# Computed densities of states near the Fermi level, crystals of three elements

Calculations with r2SCAN in GPAW gave the densities of states near the Fermi level shown below for 10 crystals of three elements. The crystal structures were relaxed beforehand with a different method, PBE. The mean atomic mass is given for reference. It comes from the formula, not from the calculations.

```
crystal            mean atomic mass (u)  DOS within 0.2 eV of the Fermi level (states/eV per atom)
HfNbC2 (Pmmn)                      73.9                                                       0.29
TaNbO4 (Cmmm)                      56.3                                                       0.47
Al5Co2Rh3 (C2/m)                   56.2                                                       0.32
LaRu2As2 (I4/mmm)                  98.2                                                       0.49
ScCuSi (P-62m)                     45.5                                                       0.17
CaBe2Ge2 (P4/nmm)                  40.7                                                       0.16
HfTiSi2 (Pmc2_1)                   70.6                                                       0.26
Ba2InBi (Amm2)                    149.6                                                       0.51
TaIrO4 (Cmmm)                      72.9                                                       0.17
ReWP4 (Cm)                         82.3                                                       0.32
```

- The density of states near the Fermi level is highest for Ba2InBi, at 0.51 states/eV per atom, and lowest for CaBe2Ge2, at 0.16 states/eV per atom.
- Crystals with a higher mean atomic mass mostly have a higher density of states near the Fermi level as well.
- One exception is HfNbC2 against TaNbO4: HfNbC2 has the higher mean atomic mass (73.9 u against 56.3 u), yet its density of states near the Fermi level is lower (0.29 states/eV per atom against 0.47 states/eV per atom).
- The mean atomic mass of TaNbO4, 56.3 u, is close to that of Al5Co2Rh3, 56.2 u. Their densities of states near the Fermi level differ clearly: 0.47 states/eV per atom against 0.32 states/eV per atom.